# Maximum atomic spin moment, ionisation energy and electron affinity of selected films with (11-20) faces

The table below lists maximum atomic spin moment, ionisation energy and electron affinity for 12 films with (11-20) faces, calculated with r2SCAN in the unnamed code.

| crystal | crystal structure | film | max. spin moment of an atom (μB) | ionisation energy (eV) | electron affinity (eV) |
|---|---|---|---|---|---|
| MnNiF6(11-20) | R-3 | 12.4 Å | 2.833 | 8.294 | 8.18 |
| Mn2ZnO6(11-20) | P-31m | 9.6 Å | 2.451 | 6.957 | 6.92 |
| CoAs2O6(11-20) | P-31m | 4.8 Å | 2.583 | 6.994 | 5.65 |
| GdGaO3(11-20) | – | 7 Å, Ga at the surface | 6.852 | 6.725 | 4.57 |
| NaCrSe2(11-20) | R-3m | 7.4 Å | 3.023 | 4.599 | 4.18 |
| NaCrS2(11-20) | R-3m | 8.8 Å | 2.843 | 4.540 | 4.05 |
| MnZn4Se5(11-20) | R3m | 4.1 Å | 4.306 | 5.673 | 3.63 |
| VTl2CS(11-20) | P-6m2 | 3.5 Å | 0.990 | 3.706 | 3.02 |
| CsCrS2(11-20) | R-3m | 7.3 Å | 2.930 | 3.091 | 2.49 |
| GdScO3(11-20) | – | 7 Å, Sc at the surface | 6.881 | 5.225 | 2.05 |
| Gd2O3(11-20) | – | 7 Å, Gd at the surface | 6.897 | 4.208 | 1.36 |
| LaGdO3(11-20) | – | 7 Å, La at the surface | 6.913 | 3.735 | 0.81 |

Of all entries, LaGdO3(11-20) has the largest maximum atomic spin moment, at 6.913 μB. VTl2CS(11-20) has the smallest, at 0.990 μB. As maximum atomic spin moment goes up, electron affinity mostly goes down: entries with a larger maximum atomic spin moment usually show a smaller electron affinity. The tendency breaks for GdGaO3(11-20) and VTl2CS(11-20). Although the maximum atomic spin moment of GdGaO3(11-20) (6.852 μB) is larger than that of VTl2CS(11-20) (0.990 μB), the electron affinity of GdGaO3(11-20) (4.57 eV) is larger than that of VTl2CS(11-20) (3.02 eV). With maximum atomic spin moment at 6.852 μB and 6.897 μB, GdGaO3(11-20) and Gd2O3(11-20) are almost equal there, yet their electron affinity differs: 4.57 eV against 1.36 eV.